# Calculated volume per atom and density of crystals that contain rubidium

The table holds volume per atom and density for 9 crystals that contain rubidium. The values come from PBE calculations run in the unnamed code. Volumes from PBE tend to be slightly too large, which makes the densities slightly too low.

```json
[
  {"crystal": "Rb2Ag", "structure": "P4/mmm", "volume per atom (Å³)": 63.55, "density (g/cm³)": 2.428},
  {"crystal": "RbBr", "structure": "P-3m1", "volume per atom (Å³)": 43.28, "density (g/cm³)": 3.172},
  {"crystal": "RbYSi2", "structure": "P4/mmm", "volume per atom (Å³)": 28.69, "density (g/cm³)": 3.336},
  {"crystal": "RbIn", "structure": "Fd-3m", "volume per atom (Å³)": 37.54, "density (g/cm³)": 4.430},
  {"crystal": "RbGe2Sb3", "structure": "P6_3/mmc", "volume per atom (Å³)": 30.07, "density (g/cm³)": 5.485},
  {"crystal": "RbPd4N3", "structure": "Amm2", "volume per atom (Å³)": 19.09, "density (g/cm³)": 6.015},
  {"crystal": "RbW2", "structure": "P6/mmm", "volume per atom (Å³)": 31.80, "density (g/cm³)": 7.888},
  {"crystal": "RbIr", "structure": "CsCl type", "volume per atom (Å³)": 27.42, "density (g/cm³)": 8.408},
  {"crystal": "RbOs", "structure": "Fd-3m", "volume per atom (Å³)": 22.94, "density (g/cm³)": 9.980}
]
```

Volume per atom and density tend to move in opposite directions in this table. An exception: RbW2, with volume per atom 31.80 Å³, has a density of 7.888 g/cm³, while RbYSi2, with volume per atom 28.69 Å³, has 3.336 g/cm³. So RbW2 has the larger volume per atom, but its density is higher. The mean atomic mass of RbW2 is 151.0 u, that of RbYSi2 only 57.6 u. This outweighs the larger volume per atom of RbW2, which is therefore the denser crystal. Volume per atom ranges from 19.09 Å³ for RbPd4N3 to 63.55 Å³ for Rb2Ag.